### Crystals of three elements: mean nearest-neighbour distance and density

Ran 15 crystals of three elements in VASP with HSE06. The table lists the resulting mean nearest-neighbour distance and density. Not computed: mean atomic mass. It is fixed by the formula.

```
crystal	structure	mean nearest-neighbour distance (Å)	mean atomic mass (u)	density (g/cm³)
ZnSiO3	Amm2	1.70	28.29	3.586
SrWO4	I4_1/a	1.92	55.91	6.231
Zn6Te5S	P31m	2.53	88.53	5.387
In2SbAs	P3m1	2.70	106.58	5.574
Ba4SO3	Cmce	2.67	78.67	5.491
MgSiO3	R-3	1.81	20.08	3.820
Sn3PbF12	P4/mmm	2.02	49.46	3.761
In2TeS4	I4/m	2.52	69.35	4.209
ScGa3N4	P-43m	1.98	38.77	5.308
ZnSiSb2	I-42d	2.60	84.25	5.081
MgHfN2	I4_1/amd	2.18	57.70	8.692
Li2SnN2	P-3m1	2.09	32.12	5.397
HgCdTe2	P3m1	2.84	142.05	6.666
SrBiO3	C2/m	2.20	68.92	7.365
ScInN2	P4/nmm	2.24	46.95	6.522
```

Where the mean nearest-neighbour distance is larger, the mean atomic mass is mostly higher as well. Li2SnN2 is an exception with respect to SrWO4. Its mean nearest-neighbour distance is larger (2.09 Å against 1.92 Å), but its mean atomic mass is lower (32.12 u against 55.91 u). Largest value of mean nearest-neighbour distance is for HgCdTe2 (2.84 Å). Smallest is for ZnSiO3 (1.70 Å).